Computed density of states near the Fermi level and lattice parameter a of crystals of the Cu3Au type

This table holds 13 crystals of the Cu3Au type. Its columns give the density of states near the Fermi level and lattice parameter a. All values came from LDA calculations in VASP 6.6.1.

```
crystal  DOS within 0.2 eV of the Fermi level (states/eV per atom)   a (Å)
HgSb3                                                          0.7  4.6636
Ce3In                                                          3.5  4.6299
Ce3Ga                                                          3.0  4.4737
CaPb3                                                          0.3  4.8029
V3Ge                                                           1.1  3.7111
Cr3Ge                                                          1.4  3.5851
Ta3Ge                                                          0.9  4.0390
NbIr3                                                          0.4  3.8780
Mn3Ge                                                          1.1  3.5594
Ce3Al                                                          3.1  4.5145
Nb3Si                                                          1.0  4.0224
ZrRh3                                                          0.9  3.8801
LuIn3                                                          0.4  4.4697
```

We looked for a link between lattice parameter a and density of states near the Fermi level. The table showed none that was clear. By lattice parameter a, Ce3Al and LuIn3 were almost twins, with 4.5145 Å and 4.4697 Å. By density of states near the Fermi level they were not, with 3.1 states/eV per atom and 0.4 states/eV per atom.